Computed density of states near the Fermi level, density and lattice parameter a in a set of crystals of space group R-3m that contain tellurium

The following values of density of states near the Fermi level, density and lattice parameter a were obtained by calculation for 10 crystals of space group R-3m that contain tellurium. All calculations used LDA as implemented in SIESTA.

```
crystal    DOS within 0.2 eV of the Fermi level (states/eV per atom)  density (g/cm³)  a (Å)
Hg2TeSe                                                         0.52           10.381  4.081
In2SnTe4                                                        0.36            6.809  4.277
Sc2Bi2Te3                                                       1.04            7.254  3.863
Cd4Te3Se                                                        0.37            7.515  4.133
HgZnTe2                                                         0.53            8.757  4.107
Cd2TeSe                                                         0.31            7.455  4.058
PdTe                                                            0.52            8.917  3.989
ZnPbTe2                                                         0.19            7.982  4.237
Al2Te2Se                                                        0.27            5.300  3.853
Hg2TeS                                                          0.46           10.091  3.980
```

A plot of the density of states near the Fermi level against the lattice parameter a for these crystals would show no clear trend. Although Sc2Bi2Te3 and Al2Te2Se are close in lattice parameter a, at 3.863 Å and 3.853 Å, their density of states near the Fermi level is 1.04 states/eV per atom and 0.27 states/eV per atom respectively. The lattice parameter a ranges from 3.853 Å for Al2Te2Se to 4.277 Å for In2SnTe4.